## A table of crystals of space group Cm and their density and minimum direct gap

Below you will find 10 crystals of space group Cm, each with its density and minimum direct gap. These numbers were calculated, not measured: the method is PBE, and the program is SIESTA.

| crystal | density (g/cm³) | minimum direct gap (eV) |
|---|---|---|
| AlB5Sb6 | 5.468 | 0.657 |
| YAl2In2N5 | 5.178 | 1.383 |
| AlGaInAs3 | 4.690 | 0.352 |
| In8AsP7 | 4.625 | 0.374 |
| Al5In3Sb4As2P2 | 4.317 | 0.398 |
| Al3GaSb3As | 4.258 | 0.334 |
| Al4Sb3As | 3.955 | 0.782 |
| InB2AsN2 | 3.913 | 0.513 |
| SiGe | 3.735 | 0.690 |
| Al6PN5 | 3.016 | 0.678 |

Of all the crystals in the table, AlB5Sb6 has the highest density, 5.468 g/cm³, and Al6PN5 has the lowest, 3.016 g/cm³. Knowing the density of a crystal here does not tell you much about its minimum direct gap.